The density and mean nearest-neighbour distance in the following table were computed in the chgnet package with CHGNet 0.3.0+D3(BJ), for 13 crystals of three elements. The mean atomic mass column does not come from the calculations but from the chemical formula.

```
crystal   structure  density (g/cm³)  mean atomic mass (u)  mean nearest-neighbour distance (Å)
NaBF4          Cmcm             2.58                 18.30                               1.5602
ScAl3O6          Cm             3.81                 22.19                               1.8662
TiGe3O8        P2/m             5.56                 32.81                               1.9060
SiPbC2          R3m             7.79                 64.83                               1.9782
GaIn3N4          Pm             6.72                 58.78                               2.0570
MgMoN2     P6_3/mmc             6.42                 37.07                               2.1259
WSeS          P-3m1             8.72                 98.29                               2.4552
W4Se5S3          Cm             8.93                102.20                               2.4642
Bi2S2O       P4/nmm             7.90                 99.62                               2.5112
GaAlSb2         R3m             4.96                 85.06                               2.6396
Mo2Te3Se       P3m1             7.81                108.95                               2.6609
BiIO         P4/nmm             7.93                117.29                               2.6805
TaBiTe4      Pmn2_1             8.36                150.05                               2.8381
```

There is a general tendency for the mean atomic mass and the mean nearest-neighbour distance to rise together, though not in every case. Compare SiPbC2 and MgMoN2: the mean atomic mass is higher for SiPbC2 (64.83 u, against 37.07 u), but the mean nearest-neighbour distance is smaller (1.9782 Å, against 2.1259 Å). The mean nearest-neighbour distance ranges from 1.5602 Å for NaBF4 to 2.8381 Å for TaBiTe4.